## Computed shear modulus, transverse speed of sound and formation energy: crystals of four elements

We calculated the shear modulus, transverse speed of sound and formation energy for 15 crystals of four elements and collected the results in the table below. The method was PET-OMAD-S, and the program was UPET.

\begin{tabular}{lrrrr}
\hline
crystal & structure & shear modulus (GPa) & transverse speed of sound (km/s) & formation energy (eV/atom) \\
\hline
Y2ScAlN4 & R3m & 114.5 & 4.7 & -1.662 \\
HfTi2CN2 & I4/mmm & 167.3 & 4.5 & -1.599 \\
TiW3C2N2 & P3m1 & 199.1 & 3.9 & -0.598 \\
ScGaInN3 & P2\_1/m & 101.1 & 3.9 & -0.658 \\
Hf2VCN2 & P3m1 & 157.6 & 3.7 & -1.421 \\
HfTa2Nb2C5 & Imm2 & 152.1 & 3.6 & -0.753 \\
Ta2Nb2VN5 & C2/m & 116.2 & 3.3 & -1.149 \\
Ga5As2P2N & R3m & 40.3 & 2.8 & -0.231 \\
MgSiSbAs & I2\_12\_12\_1 & 21.1 & 2.3 & -0.135 \\
Al2Ga2Se5S & Cm & 23.6 & 2.2 & -0.655 \\
ZnCd3TeSe3 & P3m1 & 15.8 & 1.7 & -0.528 \\
ZnCd4Te3Se2 & Imm2 & 15.7 & 1.7 & -0.448 \\
K4AlAgSn2 & C2/m & 8.3 & 1.6 & -0.147 \\
InAg9AuSn & P4mm & 28.6 & 1.6 & -0.039 \\
SnPb4Te4Se & R3m & 20.3 & 1.6 & -0.385 \\
\hline
\end{tabular}

The highest formation energy in the table belonged to InAg9AuSn, with -0.039 eV/atom, and the lowest to Y2ScAlN4, with -1.662 eV/atom. As a rule, a higher transverse speed of sound went along with a lower formation energy in this table. The rule was a tendency, and it had exceptions. The trend breaks for TiW3C2N2 and Ta2Nb2VN5. Although the transverse speed of sound of TiW3C2N2 is higher (3.9 km/s, compared with 3.3 km/s for Ta2Nb2VN5), the formation energy of TiW3C2N2 is higher (-0.598 eV/atom, compared with -1.149 eV/atom). We found a further exception when we compared Ga5As2P2N with ZnCd3TeSe3. The transverse speed of sound of Ga5As2P2N was higher, at 2.8 km/s against 1.7 km/s, while its formation energy was higher, at -0.231 eV/atom against -0.528 eV/atom.